The 10 crystals that contain antimony below are listed with their band gaps, computed by B3LYP in PySCF. Crystal structures were relaxed beforehand with r2SCAN. Unlike the other columns, the mean atomic mass requires no calculation beyond the formula.

```
crystal         structure  band gap (eV)  mean atomic mass (u)
AlIn3Sb4             Amm2          0.948                107.31
In4SbP3             P-43m          1.021                 84.25
RuSb2                Pnnm          1.069                114.86
AlGa3Sb4             Amm2          1.174                 90.40
Al2Ga2SbAs3          Cmm2          1.663                 67.49
Li3Sb               Fm-3m          1.783                 35.65
BSb           zinc blende          1.941                 66.28
TiCoSb       half-Heusler          1.953                 76.19
Al4SbAs3            P-43m          2.050                 56.81
AlSb          zinc blende          2.400                 74.37
```

Crystals with a higher mean atomic mass tend to have a smaller band gap. An exception is AlSb: its mean atomic mass is higher than that of Li3Sb (74.37 u against 35.65 u), yet its band gap is larger (2.400 eV against 1.783 eV). The tendency also fails for TiCoSb relative to Al2Ga2SbAs3. With a higher mean atomic mass (76.19 u against 67.49 u), TiCoSb has a band gap of 1.953 eV, which is larger than the 1.663 eV of Al2Ga2SbAs3.